### The volume per atom, maximum zone-centre phonon frequency without LO shift and shear modulus of crystals that contain iridium

This table covers 6 crystals that contain iridium. For each, the volume per atom, maximum zone-centre phonon frequency without LO shift and shear modulus were computed with GFN1-xTB. Tblite was used.

| crystal | volume per atom (Å³) | max. phonon at Γ, no LO shift (cm⁻¹) | shear modulus (GPa) |
|---|---|---|---|
| IrRu3O8 (P2/m) | 10.8 | 586 | 70.33 |
| IrRu3O8 (Cmmm) | 10.8 | 562 | 67.57 |
| IrRu3O8 (C2/m) | 10.8 | 557 | 66.25 |
| Ir7Sb (Fm-3m) | 14.2 | 221 | 131.01 |
| TiIr7 (Fm-3m) | 15.0 | 172 | 133.43 |
| Ir7W (Fm-3m) | 15.3 | 143 | 127.74 |

A tendency is seen between maximum zone-centre phonon frequency without LO shift and volume per atom. Where the maximum zone-centre phonon frequency without LO shift is higher, the volume per atom is mostly smaller. A mean maximum zone-centre phonon frequency without LO shift of 568 cm⁻¹ is obtained for the 3 crystals that contain oxygen. The remaining crystals give 179 cm⁻¹. The maximum zone-centre phonon frequency without LO shift ranges from 143 cm⁻¹ for Ir7W to 586 cm⁻¹ for IrRu3O8 (P2/m).